# On the ionisation energy, electron affinity and minimum direct gap of films that contain magnesium

The table below lists the ionisation energy, electron affinity and minimum direct gap of 16 films that contain magnesium. All values were calculated with HSE06@PBE in GPAW. Before these calculations, the structures were relaxed with r2SCAN.

| crystal | crystal structure | film | ionisation energy (eV) | electron affinity (eV) | minimum direct gap (eV) |
|---|---|---|---|---|---|
| MgPb2Te2Se(110) | I4mm | 9.4 Å | 4.755 | 3.575 | 1.456 |
| MgSnAs2(110) | I-42d | 4.3 Å | 5.840 | 3.903 | 1.962 |
| LiMgAs(110) | half-Heusler | 6.6 Å | 4.991 | 3.113 | 1.964 |
| MgHgTeSe(11-20) | R3m | 6.7 Å | 5.782 | 3.632 | 2.150 |
| MgPbS2(010) | Pmmn | 8.5 Å | 4.915 | 2.973 | 2.196 |
| SrMgSe2(110) | P4/mmm | 5.9 Å | 5.343 | 3.001 | 2.342 |
| MgCd2Te2Se(11-20) | P3m1 | 4.5 Å | 6.153 | 3.122 | 3.031 |
| Mg4Se3S(11-20) | P-6m2 | 6.7 Å | 6.115 | 2.915 | 3.200 |
| MgCdSeS(11-20) | P3m1 | 6.3 Å | 6.786 | 3.475 | 3.311 |
| MgCd2C3N6(010) | C2/m | 10.3 Å | 5.742 | 2.356 | 3.608 |
| MgC2(001) | I4/mmm | 14.1 Å | 7.623 | 4.282 | 3.660 |
| MgCdS2(11-20) | R3m | 4.1 Å | 7.110 | 3.328 | 3.783 |
| MgZnO2(11-20) | P3m1 | 6.5 Å | 7.213 | 3.218 | 3.996 |
| MgSiN2(010) | Pna2_1 | 12.9 Å | 6.374 | 2.050 | 4.561 |
| MgO(001) | rock salt | 10.5 Å | 6.502 | 1.299 | 5.203 |
| MgF2(001) | rutile | 7.5 Å | 9.594 | 1.450 | 8.161 |

The minimum direct gap ranges from 1.456 eV for MgPb2Te2Se(110) to 8.161 eV for MgF2(001). As a rule, a larger minimum direct gap goes with a higher ionisation energy, though the rule need not hold for every pair. The tendency does not hold for MgO(001) and MgC2(001). Although the minimum direct gap is larger for MgO(001), at 5.203 eV compared with 3.660 eV, its ionisation energy of 6.502 eV is lower than the 7.623 eV of MgC2(001). A further exception appears when MgPbS2(010) is compared with MgSnAs2(110). Here MgPbS2(010) shows the larger minimum direct gap (2.196 eV against 1.962 eV). Yet its ionisation energy of 4.915 eV is lower than the 5.840 eV found for MgSnAs2(110). Of the crystals in the table, 3 contain tellurium. Their minimum direct gap averages 2.212 eV, against 3.688 eV for the others.